# The change in volume per atom and distance to the site's neighbours of point defects in crystals that contain boron

Here we look at 13 point defects in crystals that contain boron. For each one, the table gives the change in volume per atom and distance to the site's neighbours, calculated with CHGNet 0.3.0 using the chgnet package.

| crystal | crystal structure | defect | change in volume (%) | mean distance to neighbours (Å) |
|---|---|---|---|---|
| AlBO3 | R-3c | 16.7% P | 15.968 | 1.703 |
| Ni2B | I4/mcm | 25% S | 7.907 | 2.235 |
| LuNi2B2C | I4/mmm | 25% Al | 3.582 | 2.230 |
| Al2GaB2N5 | R3m | Cd-doped, cell of 40 atoms | 3.186 | 2.115 |
| WB2 | P6_3/mmc | Al-doped, cell of 48 atoms | 2.727 | 1.956 |
| Mn2AlB2 | Cmmm | 10% Pb | 2.313 | 2.492 |
| AlFe2B2 | Cmmm | 10% N | 2.084 | 1.449 |
| FeCoB2 | I-4m2 | 12.5% Cu | 0.804 | 2.233 |
| BP | zinc blende | As-doped, cell of 32 atoms | 0.774 | 2.098 |
| B6P | R-3m | S-doped, cell of 28 atoms | 0.109 | 1.911 |
| ScRh3B | Pm-3m | 12.5% C | -0.021 | 2.020 |
| FeCo2B | Pnma | 25% Mn | -0.194 | 2.145 |
| ZrAlB4 | Pmmm | Ti-doped, +1% biaxial strain in the (001) plane, cell of 24 atoms | -1.488 | 2.435 |

The distance to the site's neighbours runs from 1.449 Å for AlFe2B2 with 10% N up to 2.492 Å for Mn2AlB2 with 10% Pb. Knowing the distance to the site's neighbours of a crystal here does not tell you much about its change in volume per atom. A similar distance to the site's neighbours does not mean a similar change in volume per atom: Ni2B with 25% S and FeCoB2 with 12.5% Cu have 2.235 Å and 2.233 Å, but 7.907 % and 0.804 %.